The table below gives the work function, density of states near the Fermi level and surface energy for 16 films that contain indium. All values were obtained from PBE calculations carried out in Quantum ESPRESSO 7.5.

| crystal | crystal structure | film | work function (eV) | DOS within 0.2 eV of the Fermi level (states/eV per atom) | surface energy (J/m²) |
|---|---|---|---|---|---|
| InP(001) | rock salt | 16.4 Å | 4.63 | 0.605 | 0.389 |
| InNi3(111) | Cu3Au type | 6.5 Å | 4.62 | 1.205 | 1.289 |
| In2TeSe(110) | P4/mmm | 12.2 Å | 4.50 | 0.417 | 0.132 |
| In2Ir(010) | Fddd | 7.5 Å | 4.29 | 0.649 | 0.943 |
| In2Au3Bi(010) | C2/m | 8.1 Å | 4.14 | 0.383 | 0.269 |
| In3Pd2(10-10) | P-3m1 | 4.0 Å | 4.10 | 0.840 | 1.000 |
| In2Ni3Bi2(001) | C2/m | 5.2 Å | 4.08 | 0.602 | 0.635 |
| InAg(11-20) | P3m1 | 4.9 Å | 4.05 | 0.473 | 0.499 |
| In3Ag2(10-10) | P-3m1 | 12.4 Å | 4.04 | 0.482 | 0.561 |
| In2AuSn2(001) | C2/m | 12.7 Å | 4.01 | 0.504 | 0.333 |
| InCd3(10-10) | R-3m | 4.8 Å | 3.86 | 0.416 | 0.402 |
| Ti4InSbC2(11-20) | P-6m2 | 6.4 Å | 3.78 | 0.624 | 1.820 |
| TiIn(11-20) | WC type | 9.3 Å | 3.76 | 1.230 | 0.996 |
| ZrInCN(110) | P4/mmm | 7.0 Å | 3.65 | 0.292 | 0.903 |
| ScNbInC(10-10) | P6_3mc | 8.4 Å | 3.52 | 0.768 | 2.033 |
| Ba2InBi(110) | Amm2 | 3.6 Å | 2.49 | 0.842 | 0.384 |

- With a work function of 4.63 eV, InP(001) stands at the upper end of the range, while Ba2InBi(110), at 2.49 eV, marks the lower end.
- Within this set, the work function and the surface energy show no clear relation to each other.
- Ti4InSbC2(11-20) and TiIn(11-20) have nearly the same work function (3.78 eV and 3.76 eV) but clearly different values of the surface energy (1.820 J/m² and 0.996 J/m²).